Below are the mean nearest-neighbour distance and ionisation energy for 16 films that contain oxygen. I obtained every value from LDA calculations run in the unnamed plane-wave code.

| crystal | crystal structure | film | mean nearest-neighbour distance (Å) | ionisation energy (eV) |
|---|---|---|---|---|
| LaYO3(11-20) | P-3m1 | 5.6 Å | 2.211 | 4.1 |
| La3LuO6(010) | Cm | 3.8 Å | 2.177 | 4.4 |
| La2YScO6(010) | Cm | 3.7 Å | 2.093 | 4.8 |
| GaCuO2(10-10) | P6_3/mmc | 10.2 Å | 1.843 | 5.4 |
| ScInO3(0001) | R-3 | 4.7 Å | 1.992 | 5.7 |
| CdO(10-10) | – | 12 Å, Cd at the surface | 2.111 | 5.9 |
| HfO2(100) | P4_2/nmc | 7.1 Å | 1.991 | 6.1 |
| ScInCdO4(11-20) | R3m | 3.4 Å | 2.020 | 6.3 |
| Sr2HfSnO6(100) | I4/m | 11.3 Å | 2.096 | 6.4 |
| Sr2ZrTiO6(100) | I4/m | 8.3 Å | 2.022 | 6.4 |
| TiO2(001) | rutile | 11.7 Å | 1.802 | 6.4 |
| MgSiO3(11-20) | R-3 | 7.1 Å | 1.754 | 6.9 |
| SiO2(001) | rutile | 6.7 Å | 1.691 | 7.0 |
| Ga2O3(001) | C2/m | 11.2 Å | 1.829 | 7.1 |
| LuTaO4(010) | Pc | 15.1 Å | 1.956 | 7.6 |
| GeO2(0001) | P3_121 | 5.6 Å | 1.688 | 8.3 |

Among these results, LaYO3(11-20) has the lowest ionisation energy (4.1 eV) and GeO2(0001) the highest ionisation energy (8.3 eV). I see a general tendency for a higher ionisation energy to go with a smaller mean nearest-neighbour distance. I note an exception in Sr2HfSnO6(100) compared with GaCuO2(10-10): its ionisation energy is higher (6.4 eV versus 5.4 eV), while its mean nearest-neighbour distance is larger (2.096 Å versus 1.843 Å). Among the crystals that contain lanthanum, 3 in all, the ionisation energy averages 4.4 eV, against 6.6 eV for the others.